### Band gap, effective hole mass and density of crystals of space group Cmmm that contain nitrogen

The table gives calculated band gap, effective hole mass and density for 6 crystals of space group Cmmm that contain nitrogen. The calculations were done in VASP 6.6.1 at the r2SCAN level.

\begin{tabular}{lrrr}
\hline
crystal & band gap (eV) & hole mass (mₑ) & density (g/cm³) \\
\hline
Sr4MgZnN4 & 0.495 & 0.8 & 4.20 \\
Sc7InN8 & 0.640 & 0.4 & 4.84 \\
YSc2GaN4 & 0.903 & 0.4 & 5.37 \\
Sc3InN4 & 1.169 & 0.4 & 5.39 \\
YSc2AlN4 & 0.585 & 0.4 & 4.75 \\
Sc2AlInN4 & 1.335 & 0.3 & 5.43 \\
\hline
\end{tabular}

Sorting by band gap and sorting by density give the same order for every crystal in the table. The 3 crystals that contain indium have a mean band gap of 1.048 eV, compared with 0.661 eV for the others. Looking at the band gap, the two ends are Sc2AlInN4 (1.335 eV) and Sr4MgZnN4 (0.495 eV).